Here we look at 9 crystals of space group Cmmm that contain silver. For each one, the table gives the Fermi velocity and volume per atom as calculated with PBEsol using SIESTA.

\begin{tabular}{lrr}
\hline
crystal & mean Fermi velocity (×10⁵ m/s) & volume per atom (Å³) \\
\hline
Cu3Ag & 10.23 & 12.745 \\
CoAg & 3.02 & 14.042 \\
AgPd3 & 3.27 & 15.001 \\
AgW3 & 5.44 & 15.957 \\
MnAg3 & 5.48 & 16.194 \\
Al3Ag & 11.61 & 16.314 \\
AlAg & 10.77 & 16.689 \\
GaAg & 11.53 & 17.097 \\
InAg & 12.15 & 20.499 \\
\hline
\end{tabular}

As a general pattern, the volume per atom tends to be larger where the Fermi velocity is higher. Some crystals may not follow it. Exceptions do occur, such as Cu3Ag compared with AgPd3. With 10.23 ×10⁵ m/s against 3.27 ×10⁵ m/s, Cu3Ag has the higher Fermi velocity, but its volume per atom (12.745 Å³) is smaller than that of AgPd3 (15.001 Å³). Among these crystals, InAg has the largest volume per atom (20.499 Å³). The smallest value, 12.745 Å³, is found for Cu3Ag.